Maximum zone-centre phonon frequency without LO shift and elastic constant C11 of crystals of space group I4/mmm

The following data cover 11 crystals of space group I4/mmm. For each crystal they give the maximum zone-centre phonon frequency without LO shift and elastic constant C11, calculated with PET-OMat-S in UPET 0.3.1.

| crystal | max. phonon at Γ, no LO shift (cm⁻¹) | C11 (GPa) |
|---|---|---|
| Hf2Nb2VN5 | 633.3 | 417 |
| GaRu3 | 232.2 | 288 |
| TiCo2Si2 | 527.7 | 249 |
| Nb7Ru | 237.3 | 237 |
| MnNi2 | 261.2 | 213 |
| Au5Pd3 | 173.7 | 179 |
| Ba3Pb2O7 | 547.0 | 167 |
| AlCo3Pb2 | 265.3 | 130 |
| Ag2PdH4 | 1666.6 | 120 |
| Al2Mo | 335.0 | 118 |
| Ba2Ca3As2O2 | 349.9 | 96 |

The elastic constant C11 varies without a clear dependence on the maximum zone-centre phonon frequency without LO shift. Across the table, the maximum zone-centre phonon frequency without LO shift is highest for Ag2PdH4 and lowest for Au5Pd3. The two values are 1666.6 cm⁻¹ and 173.7 cm⁻¹.